### Calculated refractive index at 193 nm and mean nearest-neighbour distance of crystals that contain oxygen

The refractive index at 193 nm and mean nearest-neighbour distance in this table belong to 16 crystals that contain oxygen and result from calculations with HSE06 in VASP 6.6.1.

```
crystal           structure  refractive index at 193 nm  mean nearest-neighbour distance (Å)
La2AlGaO6               R-3                         2.5                                 2.02
Mg5CdO6               P-6m2                         1.8                                 2.06
KO                 P4_2/mnm                         1.6                                 2.04
Ti2SnPbO6              I4mm                         2.7                                 1.95
VAgO3                   R-3                         2.1                                 1.85
Be4SO3                 Imma                         2.1                                 1.69
Be8S7O                 Imm2                         3.1                                 1.95
Ba2SnO4              I4/mmm                         2.3                                 2.23
La2ScAlO6               R-3                         2.6                                 2.03
W3MoO12                I4mm                         2.1                                 1.81
AlCuO2             P6_3/mmc                         1.6                                 1.88
LiVO3                   R-3                         1.8                                 1.78
SiSn6O8               F-43m                         1.5                                 1.94
CaTiO3     cubic perovskite                         2.4                                 2.08
Li3BiO4               I-43m                         1.7                                 2.00
GeSnO4                  I-4                         1.8                                 1.77
```

The refractive index at 193 nm ranges from 1.5 for SiSn6O8 up to 3.1 for Be8S7O. In this table the refractive index at 193 nm does not follow the mean nearest-neighbour distance in any clear way.